### Table of outward shift of the neighbours, maximum gap near the Fermi level and defect formation energy for point defects in crystals that contain germanium

Listed here are 9 point defects in crystals that contain germanium with their outward shift of the neighbours, maximum gap near the Fermi level and defect formation energy, all calculated with PBE using VASP.

```
crystal	crystal structure	defect	mean outward shift of neighbours (Å)	max. gap near the Fermi level (eV)	defect formation energy (eV)
SiGeO4	C222_1	Ge-on-Si antisite, cell of 24 atoms	0.127	3.9	3.53
Mg2SiGeO6	R3	Ge vacancy, cell of 39 atoms	0.201	3.5	9.89
Si5GeN8	Pm	Si vacancy (site 4 of 5), cell of 27 atoms	0.095	3.2	11.18
Hf4Si2GeSnO16	P-4m2	Hf vacancy (site 1 of 3), cell of 23 atoms	0.239	2.9	16.06
Ge2SiN4	Imma	Ge-on-Si antisite, cell of 28 atoms	0.070	2.3	2.53
Si3GeSn2N8	C2	Ge-on-Si antisite (site 1 of 2), cell of 28 atoms	0.097	1.6	2.44
SiGe2SnO8	Cmm2	O vacancy (next to 1 Ge, 1 Si and 1 Sn), cell of 23 atoms	-0.080	1.6	3.66
GeSnO4	Pnc2	O vacancy (next to 2 Ge and 1 Sn), cell of 23 atoms	-0.025	1.2	3.73
In6PtGe2O9	Fm-3m	Ge-on-In antisite, cell of 36 atoms	-0.074	1.0	1.31
```

The values of outward shift of the neighbours span the interval between the O vacancy in SiGe2SnO8, with −0.080 Å, and the Hf vacancy in Hf4Si2GeSnO16, with 0.239 Å. Where the outward shift of the neighbours is larger, the maximum gap near the Fermi level is generally larger too. The Hf vacancy in Hf4Si2GeSnO16 is an exception: its outward shift of the neighbours is larger than that of the Ge-on-Si antisite in SiGeO4 (0.239 Å against 0.127 Å), yet its maximum gap near the Fermi level is smaller (2.9 eV against 3.9 eV). The defects are neutral, and their energies are for atoms exchanged with the pure elements.